The Young's modulus, longitudinal speed of sound and Poisson's ratio of 16 crystals of space group R-3 are listed below. They were computed with MACE, using MACE-MPA-0.

| crystal | Young's modulus (GPa) | longitudinal speed of sound (km/s) | Poisson's ratio |
|---|---|---|---|
| Bi2TeO6 | 35 | 2.41 | 0.2541 |
| MgGeSe3 | 36 | 3.78 | 0.3834 |
| KBiO3 | 54 | 3.67 | 0.3016 |
| Na2NbSbO6 | 89 | 5.12 | 0.2826 |
| Y2SnPbO6 | 117 | 5.14 | 0.3153 |
| SnPbB2O6 | 122 | 5.40 | 0.3141 |
| GePbB2O6 | 141 | 5.75 | 0.3038 |
| InTlB2O6 | 143 | 5.67 | 0.3201 |
| CaSnO3 | 145 | 6.29 | 0.3026 |
| Hg2GePbO6 | 152 | 4.69 | 0.3215 |
| SiPbB2O6 | 171 | 6.46 | 0.3006 |
| AlGa8Ni6 | 172 | 5.42 | 0.2727 |
| Sc2AlRuO6 | 173 | 7.14 | 0.3197 |
| ZrNiO3 | 179 | 6.61 | 0.3020 |
| CaMgSi2O6 | 184 | 8.47 | 0.2558 |
| Hf2ZnHgO6 | 203 | 5.43 | 0.3065 |

The Young's modulus of Hf2ZnHgO6 is 203 GPa, the highest in the table. The Young's modulus of Bi2TeO6 is 35 GPa, the lowest. The table shows a link between the two properties. A higher Young's modulus mostly comes with a higher longitudinal speed of sound.

The tendency fails for Hf2ZnHgO6 and SiPbB2O6. Of the two, Hf2ZnHgO6 has the higher Young's modulus, with 203 GPa against 171 GPa. But the longitudinal speed of sound of Hf2ZnHgO6 is lower: 5.43 km/s against 6.46 km/s. Consider SiPbB2O6 171 GPa, GePbB2O6 141 GPa, SnPbB2O6 122 GPa. Only one element changes, going down its group. The Young's modulus drops each time.